## Worked example with crystals that contain tantalum: maximum zone-centre phonon frequency without LO shift and basal-plane phonon-limited resistivity at 300 K

The table below lists the maximum zone-centre phonon frequency without LO shift and basal-plane phonon-limited resistivity at 300 K of 16 crystals that contain tantalum, all calculated with PBEsol in the unnamed plane-wave code.

```json
[
  {"crystal": "TaPt6Mo", "structure": "P-6m2", "max. phonon at Γ, no LO shift (cm⁻¹)": 197, "basal-plane phonon-limited resistivity at 300 K (μΩ cm)": 22},
  {"crystal": "ZrHf2TaN4", "structure": "P3m1", "max. phonon at Γ, no LO shift (cm⁻¹)": 667, "basal-plane phonon-limited resistivity at 300 K (μΩ cm)": 74},
  {"crystal": "TaNbC2", "structure": "R-3m", "max. phonon at Γ, no LO shift (cm⁻¹)": 672, "basal-plane phonon-limited resistivity at 300 K (μΩ cm)": 17},
  {"crystal": "ZrTaV2Ge2", "structure": "P4mm", "max. phonon at Γ, no LO shift (cm⁻¹)": 327, "basal-plane phonon-limited resistivity at 300 K (μΩ cm)": 21},
  {"crystal": "TaWSi2Ge2", "structure": "P4/mmm", "max. phonon at Γ, no LO shift (cm⁻¹)": 405, "basal-plane phonon-limited resistivity at 300 K (μΩ cm)": 13},
  {"crystal": "TiTaNb2C4", "structure": "P4/mmm", "max. phonon at Γ, no LO shift (cm⁻¹)": 618, "basal-plane phonon-limited resistivity at 300 K (μΩ cm)": 16},
  {"crystal": "TaAlC2", "structure": "R-3m", "max. phonon at Γ, no LO shift (cm⁻¹)": 745, "basal-plane phonon-limited resistivity at 300 K (μΩ cm)": 17},
  {"crystal": "TaAl6Cu", "structure": "P4/mmm", "max. phonon at Γ, no LO shift (cm⁻¹)": 348, "basal-plane phonon-limited resistivity at 300 K (μΩ cm)": 25},
  {"crystal": "Ta2AlCu", "structure": "P4/mmm", "max. phonon at Γ, no LO shift (cm⁻¹)": 309, "basal-plane phonon-limited resistivity at 300 K (μΩ cm)": 22},
  {"crystal": "TaW2", "structure": "P-3m1", "max. phonon at Γ, no LO shift (cm⁻¹)": 193, "basal-plane phonon-limited resistivity at 300 K (μΩ cm)": 4},
  {"crystal": "Ta2Ru", "structure": "I4/mmm", "max. phonon at Γ, no LO shift (cm⁻¹)": 204, "basal-plane phonon-limited resistivity at 300 K (μΩ cm)": 46},
  {"crystal": "TaRuWC", "structure": "P-6m2", "max. phonon at Γ, no LO shift (cm⁻¹)": 693, "basal-plane phonon-limited resistivity at 300 K (μΩ cm)": 30},
  {"crystal": "TaVB2", "structure": "P-6m2", "max. phonon at Γ, no LO shift (cm⁻¹)": 730, "basal-plane phonon-limited resistivity at 300 K (μΩ cm)": 35},
  {"crystal": "Ta2CuIr", "structure": "I4/mmm", "max. phonon at Γ, no LO shift (cm⁻¹)": 212, "basal-plane phonon-limited resistivity at 300 K (μΩ cm)": 23},
  {"crystal": "TaAl2W5", "structure": "P-4m2", "max. phonon at Γ, no LO shift (cm⁻¹)": 346, "basal-plane phonon-limited resistivity at 300 K (μΩ cm)": 26},
  {"crystal": "TaCu2", "structure": "P6/mmm", "max. phonon at Γ, no LO shift (cm⁻¹)": 260, "basal-plane phonon-limited resistivity at 300 K (μΩ cm)": 39}
]
```

Among these crystals, ZrHf2TaN4 has the highest basal-plane phonon-limited resistivity at 300 K (74 μΩ cm). The lowest value, 4 μΩ cm, is found for TaW2. It is worth checking whether basal-plane phonon-limited resistivity at 300 K and maximum zone-centre phonon frequency without LO shift are related. For these crystals, no clear link can be seen.